Below, formation energy and band gap for 10 crystals that contain potassium. All of it was calculated in GPAW at the PBE+D3(BJ) level.

```
crystal	structure	formation energy (eV/atom)	band gap (eV)
KZn2	cubic Laves	0.16	0.00
K4PbSeC	R3m	0.02	0.95
KPb2	cubic Laves	-0.16	0.00
KBi2	cubic Laves	-0.30	0.00
K2Al2Se3S	P3m1	-0.89	0.00
K2CaH2Br2	P4/mmm	-1.26	3.53
KNbCl6	I-4m2	-1.59	2.04
KYTaBiO6	P4mm	-2.41	1.55
KYTaInO6	P4mm	-2.54	2.15
KYScTaO6	P4mm	-3.08	2.12
```

On the whole, the crystals with a larger band gap are the ones with a lower formation energy. Compare K4PbSeC and K2Al2Se3S. The band gap of K4PbSeC is larger (0.95 eV against 0.00 eV), but its formation energy is higher (0.02 eV/atom against −0.89 eV/atom). The same thing happens with K2CaH2Br2 and KYTaBiO6. K2CaH2Br2 has the larger band gap of the two, 3.53 eV compared with 1.55 eV, and still its formation energy of −1.26 eV/atom is higher than that of KYTaBiO6, which is −2.41 eV/atom.